The band gap, effective electron mass and formation energy of crystals of space group R3

The table lists the band gap, effective electron mass and formation energy of 9 crystals of space group R3, all calculated with PBEsol in VASP.

```
crystal      band gap (eV)  electron mass (mₑ)  formation energy (eV/atom)
Si2SnPbS6            1.090                0.68                     -0.4140
Cd6TeSeS4            0.701                0.09                     -0.5494
Zr3Ge3N8             2.216                2.22                     -0.7506
SrCdSn2O6            1.655                0.24                     -1.9194
Al4GaIn3O12          2.673                0.30                     -2.3942
La2GaInO6            3.194                0.44                     -2.5583
LaScIn2O6            2.590                0.34                     -2.5899
Mg2TiSnO6            3.130                0.79                     -2.6127
Zr3HfZn4O12          3.634                0.46                     -2.6626
```

Of all entries, Si2SnPbS6 shows the highest formation energy and Zr3HfZn4O12 the lowest formation energy. Crystals with a larger band gap mostly have a lower formation energy. Si2SnPbS6 and Cd6TeSeS4 go against the tendency. With 1.090 eV against 0.701 eV, the band gap of Si2SnPbS6 is larger, while its formation energy, -0.4140 eV/atom, is higher than that of Cd6TeSeS4, -0.5494 eV/atom. The 6 crystals that contain oxygen have a mean formation energy of -2.4562 eV/atom, the others one of -0.5713 eV/atom. PBEsol usually underestimates band gaps compared with measurement.